Volume per atom and band gap of crystals that contain boron

This page collects 15 crystals that contain boron together with their volume per atom and band gap, which we calculated with PBE+rVV10L using VASP. While the other values are calculated, the mean atomic mass is read off from the composition given by the formula.

| crystal | volume per atom (Å³) | band gap (eV) | mean atomic mass (u) |
|---|---|---|---|
| B2PN (P-6m2) | 12.8 | 0.0 | 16.7 |
| LuB2 (P6/mmm) | 11.1 | 0.0 | 65.5 |
| TaB2 (P6/mmm) | 9.2 | 0.0 | 67.5 |
| Re3B (Cmcm) | 12.5 | 0.0 | 142.4 |
| B2SbN (P-6m2) | 15.6 | 0.0 | 39.3 |
| B2AsN (P-6m2) | 13.9 | 0.0 | 27.6 |
| YB2 (P6/mmm) | 12.0 | 0.0 | 36.8 |
| Ca3BN3 (P4/mmm) | 14.6 | 0.5 | 24.7 |
| BP (wurtzite) | 11.7 | 1.0 | 20.9 |
| BP (zinc blende) | 11.7 | 1.2 | 20.9 |
| BN (NiAs type) | 5.4 | 1.5 | 12.4 |
| AlBN2 (P-6m2) | 12.8 | 2.4 | 16.5 |
| BN (Fmm2) | 9.4 | 3.6 | 12.4 |
| BN (P6_3/mmc) | 9.4 | 3.7 | 12.4 |
| BN (P-6m2) | 9.2 | 4.3 | 12.4 |

There is a general tendency for the mean atomic mass to be lower in crystals whose band gap is larger, with some exceptions. One exception to this is Ca3BN3, which has a larger band gap than B2PN (0.5 eV against 0.0 eV), yet its mean atomic mass of 24.7 u is higher than the 16.7 u of B2PN. Splitting the table helps here: the 9 crystals that contain nitrogen reach a mean band gap of 1.8 eV, and the remaining ones 0.4 eV.